## Crystals of three elements and their density of states near the Fermi level, maximum atomic spin moment and degree of spin polarisation near the Fermi level

This section reports the density of states near the Fermi level, maximum atomic spin moment and degree of spin polarisation near the Fermi level of 9 crystals of three elements. The values were computed at the SCAN level using VASP. The crystal structures had been relaxed with PBEsol before these calculations. Unlike the other columns, the mean atomic mass comes from the formula alone.

```json
[
  {"crystal": "Co2SiGe", "structure": "Pmn2_1", "DOS within 0.2 eV of the Fermi level (states/eV per atom)": 0.244, "max. spin moment of an atom (μB)": 0.616, "mean atomic mass (u)": 54.65, "degree of spin polarisation (%)": 2.3},
  {"crystal": "FePdB2", "structure": "I-4m2", "DOS within 0.2 eV of the Fermi level (states/eV per atom)": 0.323, "max. spin moment of an atom (μB)": 1.448, "mean atomic mass (u)": 45.97, "degree of spin polarisation (%)": 15.0},
  {"crystal": "Fe6CoPt", "structure": "Amm2", "DOS within 0.2 eV of the Fermi level (states/eV per atom)": 0.337, "max. spin moment of an atom (μB)": 2.924, "mean atomic mass (u)": 73.64, "degree of spin polarisation (%)": 15.4},
  {"crystal": "MnCoSn", "structure": "P6_3/mmc", "DOS within 0.2 eV of the Fermi level (states/eV per atom)": 0.410, "max. spin moment of an atom (μB)": 3.602, "mean atomic mass (u)": 77.53, "degree of spin polarisation (%)": 14.4},
  {"crystal": "Al5Co4Au", "structure": "Cm", "DOS within 0.2 eV of the Fermi level (states/eV per atom)": 0.442, "max. spin moment of an atom (μB)": 1.418, "mean atomic mass (u)": 56.76, "degree of spin polarisation (%)": 22.2},
  {"crystal": "MnNiP", "structure": "P-62m", "DOS within 0.2 eV of the Fermi level (states/eV per atom)": 0.598, "max. spin moment of an atom (μB)": 2.967, "mean atomic mass (u)": 48.20, "degree of spin polarisation (%)": 11.3},
  {"crystal": "Fe3Pd4Pt", "structure": "Pmmm", "DOS within 0.2 eV of the Fermi level (states/eV per atom)": 0.635, "max. spin moment of an atom (μB)": 3.339, "mean atomic mass (u)": 98.54, "degree of spin polarisation (%)": 58.0},
  {"crystal": "V2TeO2", "structure": "I4_1md", "DOS within 0.2 eV of the Fermi level (states/eV per atom)": 0.717, "max. spin moment of an atom (μB)": 1.691, "mean atomic mass (u)": 52.30, "degree of spin polarisation (%)": 67.2},
  {"crystal": "Fe2PdRu", "structure": "P4/mmm", "DOS within 0.2 eV of the Fermi level (states/eV per atom)": 1.070, "max. spin moment of an atom (μB)": 3.295, "mean atomic mass (u)": 79.80, "degree of spin polarisation (%)": 46.8}
]
```

- In general, the density of states near the Fermi level rises with the degree of spin polarisation near the Fermi level, though not in every case.
- The tendency does not hold for Fe6CoPt and MnNiP. Of the two, Fe6CoPt has the higher degree of spin polarisation near the Fermi level, at 15.4 % compared with 11.3 %. Its density of states near the Fermi level, however, is lower: 0.337 states/eV per atom compared with 0.598 states/eV per atom.
- The density of states near the Fermi level ranges from 0.244 states/eV per atom for Co2SiGe to 1.070 states/eV per atom for Fe2PdRu.
- The mean density of states near the Fermi level is 0.358 states/eV per atom for the 4 crystals that contain cobalt. It is 0.669 states/eV per atom for all other crystals in the table.